For 16 crystals that contain nickel, the table gives the formation energy and volume per atom as calculated with PBEsol. The calculations were run in VASP.

| crystal | structure | formation energy (eV/atom) | volume per atom (Å³) |
|---|---|---|---|
| NiPdSi | P6_3/mmc | -0.5702 | 12.221 |
| LaCo4Ni | Cmmm | -0.0475 | 13.826 |
| MgNi2O4 | I4_1/a | -1.3965 | 9.835 |
| V6FeNi | Pm-3 | -0.1958 | 12.165 |
| Al2Co2NiCu | P-4m2 | 0.1830 | 13.851 |
| YNbNi2Sn2 | R3m | -0.5671 | 18.988 |
| NiCu2Ag | I-4m2 | 0.1271 | 12.408 |
| LaNiBi | half-Heusler | -0.7143 | 24.249 |
| Ti7NiSi8 | Pm | -0.7242 | 14.201 |
| TiNi4Mo | F-43m | -0.1608 | 11.966 |
| MnFeCoNi9 | Amm2 | -0.0454 | 10.635 |
| NiAg4PdSn2 | Pm | -0.0963 | 16.660 |
| LiTlNiF4 | I4mm | -1.9165 | 15.175 |
| Mn3Co2NiPb6 | Cmmm | 0.2717 | 18.759 |
| In2NiCu2Au | P3m1 | -0.0674 | 15.071 |
| Na4NiPdAs4 | C2/m | -0.3858 | 21.267 |

The lowest formation energy belongs to LiTlNiF4, at -1.9165 eV/atom. The highest belongs to Mn3Co2NiPb6, at 0.2717 eV/atom. The formation energy does not follow the volume per atom in any obvious pattern here. LiTlNiF4 and In2NiCu2Au are a useful pair here: almost the same volume per atom (15.175 Å³ versus 15.071 Å³), but a clearly different formation energy (-1.9165 eV/atom versus -0.0674 eV/atom).